# Numerical experiment: electron affinity, ionisation energy and band gap of films that contain tin

Recorded below are the electron affinity, ionisation energy and band gap of 13 films that contain tin. Every value was calculated with r2SCAN using VASP 6.6.1. Before these calculations, all structures were relaxed with PBEsol.

```
crystal            crystal structure              film  electron affinity (eV)  ionisation energy (eV)  band gap (eV)
SnC(110)                 zinc blende   8.9 Å, H-capped                   2.598                    4.67           2.07
GeSnN2(010)                     Ima2             7.7 Å                   3.309                    4.86           1.55
SiGe4Sn(11-20)                  P3m1   6.1 Å, H-capped                   3.274                    4.81           1.53
Sn2TeS(010)                       Cm             4.3 Å                   3.600                    4.97           1.37
SnPb2S3(100)                    Immm             8.3 Å                   3.297                    4.55           1.25
GeSn2Te2S(11-20)                P3m1             4.2 Å                   3.736                    4.93           1.19
Si3GeSn2(100)                   Imm2   8.2 Å, H-capped                   3.533                    4.64           1.11
SnPbTeS(11-20)                   R3m             8.6 Å                   3.584                    4.63           1.05
SnPbTeSe(11-20)                  R3m             8.7 Å                   3.733                    4.70           0.97
Sn4Pb2Te3Se3(110)               P2/m             7.6 Å                   4.302                    4.98           0.68
Ge4SnTe4S(11-20)                 R3m             6.3 Å                   4.240                    4.78           0.54
Ge3Sn(10-10)                   P-3m1  14.4 Å, H-capped                   3.968                    4.36           0.39
GeSn(0001)                      R-3m  21.2 Å, H-capped                   4.367                    4.55           0.18
```

Sorting the table by band gap shows the electron affinity decreasing for the most part. A departure from this is found for Sn2TeS(010) and Si3GeSn2(100). Although the band gap of Sn2TeS(010) is larger (1.37 eV versus 1.11 eV), its electron affinity is larger (3.600 eV versus 3.533 eV). No crystal in the table exceeds GeSn(0001) in electron affinity (4.367 eV), and none falls below SnC(110) (2.598 eV).